For 11 point defects in crystals that contain calcium, the maximum atomic spin moment and maximum gap near the Fermi level were computed with r2SCAN+rVV10 in the unnamed code, and the results appear in the table.

| crystal | crystal structure | defect | max. spin moment of an atom (μB) | max. gap near the Fermi level (eV) |
|---|---|---|---|---|
| CaCl2O4 | – | Ca vacancy, sheet, cell of 27 atoms | 0.078 | 3.2 |
| Ca2SiO4 | I4/mmm | H-doped, cell of 35 atoms | 0.106 | 4.4 |
| Ba2CaWO6 | I4/m | K-doped, cell of 30 atoms | 0.108 | 3.3 |
| Ca2SnO4 | Pbam | Ga-doped, cell of 56 atoms | 0.129 | 3.5 |
| CaSO4 | Cmcm | Ca vacancy, cell of 47 atoms | 0.130 | 6.9 |
| CaWO4 | I4_1/a | Sc-doped, cell of 48 atoms | 0.192 | 3.9 |
| CaTiGeO5 | C2/c | Bi-doped, cell of 32 atoms | 0.273 | 1.3 |
| CaCO3 | R-3c | N-doped, cell of 40 atoms | 0.371 | 3.4 |
| CaAl2O4 | P2_1/m | Ti-doped, cell of 56 atoms | 0.683 | 3.6 |
| CaF2 | fluorite | Zr-doped, cell of 24 atoms | 1.110 | 6.8 |
| Ca2VO3 | C2/m | Zr-doped, cell of 48 atoms | 2.307 | 0.4 |

- The largest maximum gap near the Fermi level belonged to the Ca vacancy in CaSO4 (6.9 eV), the smallest to Zr-doped Ca2VO3 (0.4 eV).
- The maximum atomic spin moments did not follow the maximum gaps near the Fermi level in any evident way.
- The Ca vacancy in CaSO4 and Zr-doped CaF2 matched closely in maximum gap near the Fermi level, with 6.9 eV and 6.8 eV, while their maximum atomic spin moments of 0.130 μB and 1.110 μB were clearly apart.